## Table of density and mean nearest-neighbour distance: crystals of space group Amm2

Using SevenNet 0.13.0 at the SevenNet-l3i5 level, I obtained the density and mean nearest-neighbour distance of 11 crystals of space group Amm2, as listed below. The column of mean atomic mass needs no calculation, since the formula determines it.

```
crystal     mean atomic mass (u)  density (g/cm³)  mean nearest-neighbour distance (Å)
Mg5Zn2Al                   34.91            2.969                               2.9566
Sr4InAuN2                  86.29            5.637                               2.6871
Na4Mg2SeS3                 31.57            2.005                               2.6724
ScNbSi4                    41.70            4.365                               2.5671
CoNiCu4Sn2                 76.15            9.220                               2.5499
TiNiSi4                    36.48            4.530                               2.4234
Sr2ZrHfO6                  54.09            6.176                               2.1810
La3AlO6                    53.97            6.025                               2.1312
Hf3NbO8                    63.03            9.263                               2.0504
GeSnO3                     47.87            5.655                               1.9813
LiAg3Pd2H4                 54.74            8.042                               1.8771
```

Among these crystals, the mean nearest-neighbour distance of Mg5Zn2Al is largest, at 2.9566 Å, while that of LiAg3Pd2H4 is smallest, at 1.8771 Å. Crystals with a larger mean nearest-neighbour distance mostly have a lower density. Not every pair follows this. For CoNiCu4Sn2 the mean nearest-neighbour distance is 2.5499 Å and for GeSnO3 it is 1.9813 Å, so CoNiCu4Sn2 has the larger mean nearest-neighbour distance, yet the density of CoNiCu4Sn2, 9.220 g/cm³, is higher than that of GeSnO3, 5.655 g/cm³. The same happens for Sr4InAuN2 and ScNbSi4. Of the two, Sr4InAuN2 has the larger mean nearest-neighbour distance (2.6871 Å, compared with 2.5671 Å for ScNbSi4), and still its density, 5.637 g/cm³, is higher than the 4.365 g/cm³ I get for ScNbSi4. Although ScNbSi4 and CoNiCu4Sn2 have nearly equal mean nearest-neighbour distances, 2.5671 Å and 2.5499 Å, their densities of 4.365 g/cm³ and 9.220 g/cm³ are clearly different.